# Band gap and volume per atom for a set of crystals that contain potassium

For 9 crystals that contain potassium I computed the band gap and volume per atom with PBE in VASP 6.6.1, and the results are collected in the table below.

```
crystal,structure,band gap (eV),volume per atom (Å³)
K2Ba3Ca3,R3m,0.00,56.43
K5Br2N,P4/mmm,0.00,34.70
RbKSr2Cl6,Cmmm,4.81,34.59
K4BeAsP,R3m,0.99,33.95
CsK3Li2La2Cl12,P-4m2,4.61,30.56
KHf2BiS6,P4/mmm,0.27,24.51
KAu4Ge2,I4/mcm,0.00,22.70
KZn4AsO3,P-6m2,0.00,17.10
KLiH2O2,Pm,3.05,13.43
```

Looking at the volume per atom, the extremes are K2Ba3Ca3 at 56.43 Å³ and KLiH2O2 at 13.43 Å³. There is no obvious connection between the band gap and the volume per atom across these crystals.